We now look at 12 crystals of space group I-42d. Their lattice parameter c and density, as given below, come from PBEsol+D3(BJ) calculations carried out in GPAW 26.7.0. Unlike the other columns, the mean atomic mass needs no calculation of the crystal. The formula fixes it.

```
crystal,c (Å),mean atomic mass (u),density (g/cm³)
MgSiP2,9.900,28.58,2.352
MgGeP2,10.430,39.72,3.079
GaAlP2,10.880,39.66,3.278
MgSiAs2,10.428,50.56,3.702
ZnSnP2,11.175,61.51,4.718
AgGaS2,10.450,60.43,4.863
AlAgSe2,10.900,73.20,5.202
AlAgTe2,11.963,97.51,5.626
InAlN2,9.160,42.45,5.639
ZnSnAs2,11.615,83.48,5.719
GaAgSe2,11.000,83.88,5.877
AlAuTe2,12.094,119.79,6.976
```

Crystals with a larger lattice parameter c mostly have a higher mean atomic mass as well, although this is a tendency rather than a strict rule. An exception appears with GaAlP2 and MgSiAs2. The mean atomic mass of GaAlP2 is lower (39.66 u, against 50.56 u for MgSiAs2), even though GaAlP2 has the larger lattice parameter c (10.880 Å, against 10.428 Å). The lattice parameter c ranges from 9.160 Å for InAlN2 up to 12.094 Å for AlAuTe2.